Crystals that contain nitrogen: computed band gap, density and volume per atom

Here are the calculated band gap, density and volume per atom for 8 crystals that contain nitrogen, obtained with revPBE in ABINIT. For completeness: the mean atomic mass is derived from the formula alone.

```
crystal,structure,mean atomic mass (u),band gap (eV),density (g/cm³),volume per atom (Å³)
Al2PN,R3m,25,0.0,2.7,15.4
NbN,WC type,53,0.0,8.0,11.0
ZnSiN2,R3m,30,0.6,4.6,10.9
WN,WC type,99,0.0,15.8,10.4
ScAlN2,P4/mmm,25,0.8,4.0,10.2
SiGe5N8,F-43m,36,2.0,5.9,10.0
Al3BN4,P-43m,18,3.4,3.3,9.4
BN,zinc blende,12,4.6,3.5,6.0
```

There is a tendency for the band gap to be smaller in crystals whose volume per atom is larger. Compare ZnSiN2 with WN: volume per atom 10.9 Å³ against 10.4 Å³, band gap 0.6 eV against 0.0 eV. The volume per atom of ZnSiN2 is larger, and still its band gap is larger. Al2PN has the largest volume per atom in the table (15.4 Å³). The smallest volume per atom belongs to BN (6.0 Å³). Band gaps calculated with revPBE are usually smaller than measured ones. Volumes from revPBE are usually slightly larger than measured ones, which makes the densities slightly too low.